Using VASP, we computed the formation energy and mean nearest-neighbour distance of 9 crystals that contain sulfur at the PBEsol level. The results are listed in the table. The mean atomic mass is included for reference and is fixed by the formula, independent of the calculations.

```json
[
  {"crystal": "NaAgH2S2", "structure": "Pm", "formation energy (eV/atom)": -0.390, "mean nearest-neighbour distance (Å)": 1.786, "mean atomic mass (u)": 32.83},
  {"crystal": "InBSF4", "structure": "F-43m", "formation energy (eV/atom)": -1.863, "mean nearest-neighbour distance (Å)": 1.839, "mean atomic mass (u)": 33.38},
  {"crystal": "SnSeSN2", "structure": "I-4m2", "formation energy (eV/atom)": 0.605, "mean nearest-neighbour distance (Å)": 2.106, "mean atomic mass (u)": 51.55},
  {"crystal": "FeAsS", "structure": "P2_1/c", "formation energy (eV/atom)": -0.599, "mean nearest-neighbour distance (Å)": 2.224, "mean atomic mass (u)": 54.28},
  {"crystal": "Pd4TeSe3S4", "structure": "P1", "formation energy (eV/atom)": -0.288, "mean nearest-neighbour distance (Å)": 2.305, "mean atomic mass (u)": 76.54},
  {"crystal": "Ag4SnSe2S2", "structure": "P-42_1m", "formation energy (eV/atom)": -0.047, "mean nearest-neighbour distance (Å)": 2.538, "mean atomic mass (u)": 85.81},
  {"crystal": "Cd3SeS2", "structure": "I-4m2", "formation energy (eV/atom)": -0.595, "mean nearest-neighbour distance (Å)": 2.549, "mean atomic mass (u)": 80.05},
  {"crystal": "Zn2Pb2Te3S", "structure": "Pm", "formation energy (eV/atom)": -0.342, "mean nearest-neighbour distance (Å)": 2.637, "mean atomic mass (u)": 120.00},
  {"crystal": "Ba3WS6", "structure": "Fm-3m", "formation energy (eV/atom)": -1.266, "mean nearest-neighbour distance (Å)": 2.666, "mean atomic mass (u)": 78.82}
]
```

Within this set, the mean atomic mass and the formation energy show no clear relation to each other.